Data set: elastic constant C33 and volume per atom of crystals of space group P3m1

What follows is a table of elastic constant C33 and volume per atom for 9 crystals of space group P3m1, computed with GPAW at the PBE level.

| crystal | C33 (GPa) | volume per atom (Å³) |
|---|---|---|
| MgCdTe2 | 58 | 35.1 |
| MgCd3Se4 | 74 | 28.9 |
| ZnCd2Te2Se | 74 | 31.5 |
| Zn2CdHgS4 | 114 | 23.2 |
| LaYO3 | 140 | 15.2 |
| Si5Ge | 179 | 21.0 |
| YScInN3 | 323 | 13.0 |
| TaNbC | 463 | 14.1 |
| WSiC2 | 472 | 11.7 |

The volumes per atom and elastic constants C33 in the table broadly move in opposite directions, so that a crystal with a larger volume per atom usually has a lower elastic constant C33. Set against LaYO3, Si5Ge breaks the pattern: with 21.0 Å³ its volume per atom is larger than the 15.2 Å³ of LaYO3, but with 179 GPa its elastic constant C33 is higher than the 140 GPa of LaYO3. Of all entries, MgCdTe2 has the largest volume per atom, at 35.1 Å³, while WSiC2 has the smallest volume per atom, at 11.7 Å³. Taken together, the 4 crystals in the table that contain cadmium reach a mean volume per atom of 29.7 Å³, while the others average 15.0 Å³.